Calculated with MACE-MPA-0 in MACE: change in volume per atom and distance to the site's neighbours for 17 bromine-doped crystals that contain oxygen.

| crystal | crystal structure | defect | change in volume (%) | mean distance to neighbours (Å) |
|---|---|---|---|---|
| LiH3C3N3ClO3 | R3m | Br-doped, cell of 56 atoms | 1.7 | 2.21 |
| LaNiO3 | R-3c | Br-doped, cell of 40 atoms | 3.3 | 2.23 |
| Li3PO4 | Pmn2_1 | Br-doped, cell of 32 atoms | 5.2 | 2.23 |
| GeNi2O4 | spinel | Br-doped, cell of 28 atoms | 6.2 | 2.27 |
| LaAlO3 | R-3c | Br-doped, cell of 40 atoms | 4.0 | 2.27 |
| Re2MoO9 | Cmmm | Br-doped, cell of 24 atoms | 6.1 | 2.27 |
| GeO2 | P3_121 | Br-doped, cell of 27 atoms | 5.0 | 2.37 |
| CrIn2TeO8 | Cmmm | Br-doped, cell of 24 atoms | 5.9 | 2.37 |
| AlCuO2 | P6_3/mmc | Br-doped, cell of 32 atoms | 5.8 | 2.41 |
| SrTiO3 | I4/mcm | Br-doped, cell of 40 atoms | 4.3 | 2.43 |
| MgZn2O3 | Cmc2_1 | Br-doped, cell of 24 atoms | 6.0 | 2.45 |
| TiO2 | P4_2/mnm | Br-doped, cell of 48 atoms | 5.6 | 2.48 |
| Lu2TaNbO8 | P2 | Br-doped, cell of 24 atoms | 12.9 | 2.56 |
| NaLaZr2O6 | Imm2 | Br-doped, cell of 30 atoms | 3.1 | 2.62 |
| MnIn2O4 | spinel | Br-doped, cell of 28 atoms | 3.0 | 2.67 |
| SrO | rock salt | Br-doped, cell of 32 atoms | 5.6 | 2.88 |
| CuBiSeO | P4/nmm | Br-doped, cell of 32 atoms | 2.0 | 3.15 |

The largest change in volume per atom belongs to Br-doped Lu2TaNbO8 (12.9 %), the smallest change in volume per atom to Br-doped LiH3C3N3ClO3 (1.7 %). Here distance to the site's neighbours says little about change in volume per atom.